## Mean nearest-neighbour distance and formation energy computed for crystals of space group Cc that contain oxygen

This table lists the mean nearest-neighbour distance and formation energy of 11 crystals of space group Cc that contain oxygen, calculated with MACE-MPA-0+D3(BJ) in MACE. Mean atomic masses are derived from the formulas and do not depend on the calculations.

```
crystal     mean atomic mass (u)  mean nearest-neighbour distance (Å)  formation energy (eV/atom)
SiGeN2O                    28.95                               1.7019                       -1.25
TiGeN2O                    32.90                               1.8099                       -1.22
Mg2SiGeO6                  24.53                               1.7561                       -2.71
HfSiN2O                    50.12                               1.7248                       -1.93
SnSiO4                     35.13                               1.6819                       -2.22
MgZnSiGeO6                 28.64                               1.7562                       -2.40
GaP3O9                     23.59                               1.5543                       -2.30
SiGeO4                     27.45                               1.6690                       -2.37
NbCuO3                     40.89                               1.9631                       -1.94
InP3O9                     27.06                               1.5691                       -2.28
BaBrClO6                   38.74                               1.7248                       -1.05
```

The mean atomic mass and the formation energy broadly increase together: where the mean atomic mass is higher, the formation energy is usually higher. One case that departs from this is NbCuO3, whose mean atomic mass of 40.89 u exceeds the 32.90 u of TiGeN2O, while its formation energy of -1.94 eV/atom is lower than the -1.22 eV/atom of TiGeN2O.

A further exception concerns HfSiN2O and BaBrClO6. HfSiN2O has the higher mean atomic mass (50.12 u against 38.74 u), yet its formation energy is lower (-1.93 eV/atom against -1.05 eV/atom). The formation energy ranges from -2.71 eV/atom for Mg2SiGeO6 to -1.05 eV/atom for BaBrClO6. A similar mean atomic mass does not imply a similar formation energy: SiGeN2O (28.95 u, -1.25 eV/atom) and MgZnSiGeO6 (28.64 u, -2.40 eV/atom) are an example. Calculations of this kind do not show whether all of these crystals can be made. Some of them exist only on paper.